Calculated electron affinity, minimum direct gap and ionisation energy of films with (11-20) faces

Here we report calculated electron affinity, minimum direct gap and ionisation energy for 16 films with (11-20) faces. All values come from PBEsol calculations run in VASP 6.6.1.

```
crystal             crystal structure                   film  electron affinity (eV)  minimum direct gap (eV)  ionisation energy (eV)
Zn4Se3S(11-20)                    R3m                  3.9 Å                   3.311                      2.5                    5.85
MgO(11-20)                   wurtzite                  6.6 Å                   2.628                      3.1                    5.70
Al2In3As2P3(11-20)                R3m                  4.1 Å                   3.709                      2.0                    5.54
Al5Ga3B2N10(11-20)                  –  8 Å, B at the surface                   3.130                      2.2                    5.34
GaInN2(11-20)                     R3m                  8.4 Å                   4.656                      0.7                    5.29
Zn2HgTe3(11-20)                  P3m1                  4.4 Å                   3.418                      1.9                    5.27
HgCdTe2(11-20)                    R3m                  6.9 Å                   4.025                      1.0                    5.06
Mg2PCl(11-20)                   P-6m2                  9.0 Å                   3.284                      1.8                    5.03
In2AsN(11-20)                    P3m1                  5.8 Å                   4.636                      0.6                    4.99
PbS(11-20)                     P6_3mc                  6.2 Å                   4.047                      0.9                    4.96
SiGe2(11-20)                     P3m1        4.0 Å, H-capped                   2.885                      2.1                    4.94
In2SbP(11-20)                     R3m                  6.6 Å                   4.601                      0.5                    4.87
SnC(11-20)                   wurtzite        7.1 Å, H-capped                   2.170                      2.6                    4.76
Si3Ge(11-20)                      R3m       11.6 Å, H-capped                   3.712                      0.8                    4.53
ScGaN2(11-20)                    P3m1                  8.4 Å                   2.556                      1.9                    4.40
KScO2(11-20)                     R-3m                  9.6 Å                   1.074                      2.7                    3.81
```

Of all the entries, MgO(11-20) reaches the largest minimum direct gap (3.1 eV), while In2SbP(11-20) has the smallest minimum direct gap (0.5 eV). Broadly, where the electron affinity is larger, the minimum direct gap is smaller.

The trend does not hold for Zn4Se3S(11-20) and ScGaN2(11-20). Although the electron affinity of Zn4Se3S(11-20) is larger (3.311 eV versus 2.556 eV), its minimum direct gap (2.5 eV) is larger than that of ScGaN2(11-20) (1.9 eV). The tendency also fails for Al2In3As2P3(11-20) compared with Mg2PCl(11-20). The electron affinity of Al2In3As2P3(11-20) is larger (3.709 eV against 3.284 eV), and yet its minimum direct gap is larger than that of Mg2PCl(11-20) (2.0 eV against 1.8 eV).